Log entry: density of states near the Fermi level and outward shift of the neighbours of sodium vacancies

Calculated values, PBEsol in the unnamed plane-wave code: density of states near the Fermi level and outward shift of the neighbours for 8 sodium vacancies, one row per crystal.

| crystal | crystal structure | defect | DOS within 0.4 eV of the Fermi level (states/eV per atom) | mean outward shift of neighbours (Å) |
|---|---|---|---|---|
| NaPt3B | P6/mmm | Na vacancy (14-fold site), cell of 29 atoms | 0.3 | −0.05 |
| NaTiO2 | R3m | Na vacancy, cell of 27 atoms | 0.4 | 0.06 |
| NaFeAs | P4/nmm | Na vacancy, cell of 23 atoms | 0.6 | −0.01 |
| Th3Na | Cu3Au type | Na vacancy, cell of 31 atoms | 1.5 | −0.07 |
| Na2IrO3 | C2/m | Na vacancy (site 3 of 3), cell of 35 atoms | 0.5 | 0.05 |
| NaCu2 | cubic Laves | Na vacancy, cell of 47 atoms | 0.3 | −0.04 |
| Na4AuPd3Pb4 | C222 | Na vacancy, cell of 23 atoms | 0.4 | −0.07 |
| NaTiWO4 | – | Na vacancy, sheet, cell of 27 atoms | 0.4 | 0.07 |

Averaged over the 3 crystals that contain oxygen, the outward shift of the neighbours is 0.06 Å. For the rest it is −0.05 Å. The density of states near the Fermi level does not follow the outward shift of the neighbours in any obvious way here.